## Crystals that contain copper: elastic constants C33

For 18 crystals that contain copper we list here the elastic constants C33, which were obtained from calculations with PBEsol, carried out in VASP. Of the quantities in the table, only the mean atomic mass is not a calculated result, being given by the formula of each crystal.

| crystal | structure | mean atomic mass (u) | C33 (GPa) |
|---|---|---|---|
| Al2CuRu3 | P-3m1 | 70 | 447.02 |
| CuIr2W | P4/mmm | 158 | 364.49 |
| Sc2InCuO4 | P-6m2 | 42 | 350.25 |
| Al3NiCu2 | P-3m1 | 44 | 290.96 |
| AlCuPt2 | I-4m2 | 120 | 286.46 |
| CuIr | P4/mmm | 128 | 267.47 |
| MgCu3O4 | P4/mmm | 35 | 250.86 |
| Al3Cu2 | P-3m1 | 42 | 230.32 |
| CuAg | P3m1 | 86 | 212.96 |
| CuS | wurtzite | 48 | 167.97 |
| ScCuAs2 | P4/nmm | 65 | 138.50 |
| In2Cu | CdI2 type | 98 | 131.96 |
| CuGeP2 | I-42d | 50 | 124.60 |
| Ga2CuPSe2 | I-4m2 | 65 | 107.94 |
| AlCuSe2 | I-42d | 62 | 98.49 |
| TlCuS2 | P-4m2 | 83 | 83.78 |
| CuAgCl2 | P-4m2 | 61 | 67.10 |
| K2CuBr4 | P4/mmm | 66 | 21.73 |

The elastic constants C33 range from 21.73 GPa for K2CuBr4 up to 447.02 GPa for Al2CuRu3. If one sets the mean atomic mass against the elastic constant C33, no consistent pattern emerges for these crystals. Although the elastic constant C33 of Al3NiCu2 (290.96 GPa) is close to that of AlCuPt2 (286.46 GPa), the two are clearly apart in mean atomic mass, with 44 u against 120 u.